A table of density, volume per atom and formation energy for crystals that contain sulfur

Below you will find 10 crystals that contain sulfur. Their density, volume per atom and formation energy were calculated with PET-OMAD-S, and UPET 0.3.1 was the program used. Only the mean atomic mass is not calculated here. It is simply derived from the formula of each crystal.

| crystal | density (g/cm³) | volume per atom (Å³) | mean atomic mass (u) | formation energy (eV/atom) |
|---|---|---|---|---|
| Cd3PbS4 (R3m) | 5.20 | 26.853 | 84 | -0.536 |
| La4TeS3 (Pm-3m) | 5.99 | 26.986 | 97 | -1.813 |
| Cd8SeS7 (P3m1) | 4.96 | 25.146 | 75 | -0.622 |
| Zn2Hg4Te3S3 (Pm) | 7.15 | 27.344 | 118 | -0.256 |
| Ga2CuPSeS (C222_1) | 4.80 | 19.891 | 57 | -0.489 |
| Zn4TeSe2S (I-4) | 5.26 | 22.836 | 72 | -0.620 |
| ZnHgSnS4 (I-4) | 5.13 | 23.739 | 73 | -0.433 |
| Zn3HgSe2S2 (P3m1) | 5.79 | 22.175 | 77 | -0.574 |
| Cd2TeS (R3m) | 5.46 | 29.241 | 96 | -0.458 |
| Cd3TeSeS (P3m1) | 5.52 | 28.867 | 96 | -0.494 |

Looking down the column, Zn2Hg4Te3S3 has the highest formation energy in the table (-0.256 eV/atom), while La4TeS3 has the lowest (-1.813 eV/atom). Within this table, knowing the formation energy of a crystal does not help to predict its volume per atom in any clear way. Look at Ga2CuPSeS next to Cd3TeSeS. Both have about the same formation energy (-0.489 eV/atom against -0.494 eV/atom), but the volume per atom is 19.891 Å³ for Ga2CuPSeS and 28.867 Å³ for Cd3TeSeS.